### Computed lattice parameter a and density of states near the Fermi level for crystals of space group R3m

The table below lists the lattice parameter a and density of states near the Fermi level of 11 crystals of space group R3m, calculated with PBE+D3(BJ) in GPAW.

| crystal | a (Å) | DOS within 0.2 eV of the Fermi level (states/eV per atom) |
|---|---|---|
| VTeSe | 3.4201 | 0.427 |
| TaSe2 | 3.4221 | 0.784 |
| NiPtS2 | 3.4759 | 0.577 |
| NiPtSe2 | 3.6411 | 0.563 |
| PtTeS | 3.6842 | 0.596 |
| AlAuPBr | 3.7344 | 0.271 |
| AlCuAsBr | 3.7561 | 0.428 |
| NiPtTe2 | 3.8809 | 0.515 |
| GePbAs2 | 3.9776 | 0.161 |
| GaSbTe2Se | 4.0428 | 0.179 |
| InAuTeS | 4.2954 | 0.075 |

A crystal with a higher density of states near the Fermi level usually has a smaller lattice parameter a, with some exceptions. One counterexample is PtTeS, whose density of states near the Fermi level of 0.596 states/eV per atom is higher than that of VTeSe (0.427 states/eV per atom). Its lattice parameter a of 3.6842 Å is nevertheless larger than the 3.4201 Å found for VTeSe. Likewise, NiPtTe2 has a higher density of states near the Fermi level than AlAuPBr (0.515 states/eV per atom versus 0.271 states/eV per atom), while its lattice parameter a is larger, at 3.8809 Å against 3.7344 Å. The density of states near the Fermi level falls steadily along the series NiPtS2 0.577 states/eV per atom, NiPtSe2 0.563 states/eV per atom, NiPtTe2 0.515 states/eV per atom, in which one element descends its group of the periodic table. A mean density of states near the Fermi level of 0.563 states/eV per atom is found for the 4 crystals that contain platinum, compared with 0.332 states/eV per atom for the rest.